## Computed density and mean nearest-neighbour distance of crystals of space group I4_1md

For 6 crystals of space group I4_1md, the density and mean nearest-neighbour distance were obtained from r2SCAN+D3(BJ) calculations carried out in the unnamed code, and the results are compiled below. The mean atomic mass is not a calculated result but follows directly from the chemical formula.

\begin{tabular}{lrrr}
\hline
crystal & density (g/cm³) & mean nearest-neighbour distance (Å) & mean atomic mass (u) \\
\hline
TiSnO4 & 5.7 & 1.9669 & 38 \\
VGeS4 & 3.7 & 2.2808 & 42 \\
HfTiO4 & 7.0 & 1.9658 & 48 \\
TiMoN & 7.4 & 2.0598 & 53 \\
TaP & 11.3 & 2.5120 & 106 \\
TaAs & 12.4 & 2.5962 & 128 \\
\hline
\end{tabular}

In most cases, the mean atomic mass is higher where the mean nearest-neighbour distance is larger. This tendency is not followed by TiSnO4 and HfTiO4. Although the mean nearest-neighbour distance of TiSnO4 is larger (1.9669 Å against 1.9658 Å), its mean atomic mass of 38 u is lower than the 48 u of HfTiO4. With 2.5962 Å, the mean nearest-neighbour distance of TaAs is the largest in the set. The smallest mean nearest-neighbour distance, 1.9658 Å, is calculated for HfTiO4.